We calculated the estimated Vickers hardness and transverse speed of sound of 7 crystals of space group P-4m2 with PBE, running VASP, and the values are set out in the table below.

\begin{tabular}{lrr}
\hline
crystal & estimated Vickers hardness (GPa) & transverse speed of sound (km/s) \\
\hline
AlBAs2 & 9 & 3.818 \\
AlGa3P4 & 8 & 3.745 \\
GaInN2 & 11 & 3.348 \\
Al2SbP & 5 & 3.260 \\
Al2AsP & 7 & 3.804 \\
SnC3 & 19 & 4.511 \\
AlGaIn2As4 & 5 & 2.501 \\
\hline
\end{tabular}

The estimated Vickers hardness and the transverse speed of sound went largely together: a higher estimated Vickers hardness usually came with a higher transverse speed of sound. This did not hold for GaInN2 and Al2AsP. The estimated Vickers hardness of GaInN2 was higher (11 GPa against 7 GPa), while its transverse speed of sound was lower (3.348 km/s against 3.804 km/s). The transverse speed of sound ranged from 2.501 km/s for AlGaIn2As4 to 4.511 km/s for SnC3.